Formation energy and median optical transition energy of crystals that contain scandium

This covers 7 crystals that contain scandium. For each one the table gives formation energy and median optical transition energy, calculated with PBEsol in GPAW 26.7.0.

```
crystal     structure  formation energy (eV/atom)  median optical transition energy (eV)
ScTaSn2O6       Fm-3m                       -2.29                                  5.010
ScAl2Ag3O6       C2/m                       -2.08                                  4.812
Sc2In2P3F3         C2                       -1.68                                  2.953
ScCuS2          I-42d                       -1.18                                  3.544
Sc2CuAgS4         I-4                       -1.15                                  3.955
ScAg2BiS4        P2/m                       -0.72                                  2.993
ScAg2SbS4        P2/m                       -0.70                                  2.671
```

There is a rough inverse trend. A higher median optical transition energy mostly comes with a lower formation energy. It doesn't hold for every pair. Sc2CuAgS4 has a median optical transition energy of 3.955 eV and Sc2In2P3F3 one of 2.953 eV. Still, the formation energy of Sc2CuAgS4 (-1.15 eV/atom) is higher than that of Sc2In2P3F3 (-1.68 eV/atom). Of all these crystals, ScTaSn2O6 has the highest median optical transition energy and ScAg2SbS4 the lowest. The values are 5.010 eV and 2.671 eV. Group the crystals by whether they contain sulfur. The 4 that do have a mean median optical transition energy of 3.291 eV. The others come to 4.258 eV. Not all of these crystals may be possible to make. The calculations do not show that, and some exist only on paper.